**Reading a table of band gap, density and volume per atom for crystals of three elements**

Here we look at 10 crystals of three elements. For each one, the band gap, density and volume per atom were computed with r2SCAN, using VASP, and the results are collected in the table.

| crystal | structure | band gap (eV) | density (g/cm³) | volume per atom (Å³) |
|---|---|---|---|---|
| Ga2InP3 | Cmc2_1 | 1.51 | 4.4 | 21.964 |
| Hf2TaN | Cmmm | 0.00 | 14.2 | 16.138 |
| HfTa3N4 | C2/m | 0.00 | 14.6 | 11.062 |
| ZnPbSe2 | P4/mmm | 0.00 | 7.3 | 24.555 |
| BaMg2Sb2 | I4/mmm | 0.73 | 4.6 | 30.974 |
| Ru3WO8 | Pmmm | 0.00 | 7.9 | 10.722 |
| MnRh2O4 | spinel | 1.15 | 6.7 | 11.438 |
| Ge5Te3Se2 | R-3m | 0.20 | 6.1 | 24.763 |
| TlAg2Se2 | I4/mmm | 0.00 | 7.8 | 24.576 |
| NaBCl4 | Cmcm | 6.35 | 2.1 | 23.698 |

There is a tendency here, though not a strict law. A larger band gap generally goes with a lower density. Not every pair follows this rule. MnRh2O4 has a larger band gap than BaMg2Sb2 (1.15 eV against 0.73 eV), yet its density is higher: 6.7 g/cm³ against 4.6 g/cm³.